## Gold-doped crystals that contain nitrogen: gap between filled and empty levels and change in volume per atom

We report the gap between filled and empty levels and change in volume per atom of 8 gold-doped crystals that contain nitrogen, calculated at the r2SCAN level with the unnamed plane-wave code.

```
crystal    crystal structure                      defect  gap between filled and empty levels (eV)  change in volume (%)
Mg2InSbN4             Pmn2_1  Au-doped, cell of 32 atoms                                       0.3                 1.514
Ge3N4                 P6_3/m  Au-doped, cell of 42 atoms                                       0.5                 0.444
MgCN2               P6_3/mmc  Au-doped, cell of 72 atoms                                       0.6                 1.209
GaN              zinc blende  Au-doped, cell of 32 atoms                                       0.0                 2.079
Si2N2O                Cmc2_1  Au-doped, cell of 40 atoms                                       0.8                 1.369
Hf3N4                  I-43d  Au-doped, cell of 28 atoms                                       0.0                 1.663
Si3N4                 P6_3/m  Au-doped, cell of 42 atoms                                       0.4                 1.938
ZnGeN2                Pna2_1  Au-doped, cell of 32 atoms                                       0.3                 2.031
```

Where the gap between filled and empty levels is larger, the change in volume per atom is usually smaller. For Au-doped Si2N2O and Au-doped Ge3N4, the trend is reversed: 0.8 eV against 0.5 eV in gap between filled and empty levels, but 1.369 % against 0.444 % in change in volume per atom, so the change in volume per atom of Au-doped Si2N2O is larger.